## Computed band gaps across crystals of space group Amm2

For 9 crystals of space group Amm2, band gaps were calculated with VASP 6.6.1 at the G0W0@PBE level, and the results are collected below. Relaxation of the structures had been done with LDA before this step. Only the mean atomic mass does not come from the calculations, since it follows directly from the formula.

```
crystal    band gap (eV)  mean atomic mass (u)
Ga4AsP3             1.87                  55.8
VSbO5               1.58                  36.1
SrZrO3              5.23                  45.4
CaSnO3              3.48                  41.4
Mg2HfPbO6           1.90                  53.0
ZrTiPb2O6           2.64                  64.9
Sr2HfPbO6           2.00                  65.7
MgZrO3              3.33                  32.7
La2I3Cl3            4.29                  95.6
```

Across these crystals, band gap does not follow mean atomic mass in any obvious way. For band gap, the range runs from 1.58 eV for VSbO5 up to 5.23 eV for SrZrO3.